## Computed mean nearest-neighbour distance and formation energy: crystals that contain tin

In the table, 15 crystals that contain tin are given with their mean nearest-neighbour distance and formation energy, which were obtained from PBEsol calculations in VASP 6.6.1. The mean atomic mass column is obtained from the formula alone, not from the calculations. It should be kept in mind that some of these crystals exist only on paper. Calculations of this kind do not establish whether they can be made.

| crystal | mean nearest-neighbour distance (Å) | formation energy (eV/atom) | mean atomic mass (u) |
|---|---|---|---|
| CoNiSn2 (P6/mmm) | 2.58 | -0.2345 | 88.76 |
| ZnSn3 (P6_3/mmc) | 3.16 | 0.0901 | 105.38 |
| BaSrHfSnO6 (F-43m) | 2.22 | -2.9146 | 61.81 |
| Pt2Sn2Te2Se3S3 (Pm) | 2.51 | -0.3615 | 101.32 |
| ScAuSn2O6 (Pmm2) | 2.03 | -1.5532 | 57.53 |
| Ge2SnSe3 (P3m1) | 2.75 | -0.3025 | 83.48 |
| ZnCu2SnTe3S (P1) | 2.41 | -0.2365 | 90.76 |
| TiSiSnO6 (P1) | 1.72 | -2.4446 | 32.30 |
| Hf3SnO8 (C222) | 2.05 | -3.1524 | 65.18 |
| V4GeSn3 (P2/m) | 2.56 | 0.2555 | 79.07 |
| CoAu5Sn6 (P-3m1) | 2.72 | -0.1926 | 146.34 |
| NaSnS2 (Imma) | 2.70 | -0.7421 | 51.45 |
| Ag3Pd3Sn2 (Pmm2) | 2.84 | -0.2720 | 110.04 |
| Co7Pd2Sn3 (P3m1) | 2.50 | 0.0046 | 81.79 |
| Cs2GeSnBr6 (P4/mmm) | 3.00 | -1.2993 | 93.66 |

Among the listed crystals, the mean nearest-neighbour distance is largest for ZnSn3, at 3.16 Å, and smallest for TiSiSnO6, at 1.72 Å. In general, the mean nearest-neighbour distance is larger where the mean atomic mass is higher. ZnCu2SnTe3S and NaSnS2 go against this. Although the mean atomic mass of ZnCu2SnTe3S (90.76 u) is higher than that of NaSnS2 (51.45 u), a smaller mean nearest-neighbour distance is obtained for ZnCu2SnTe3S: 2.41 Å against 2.70 Å.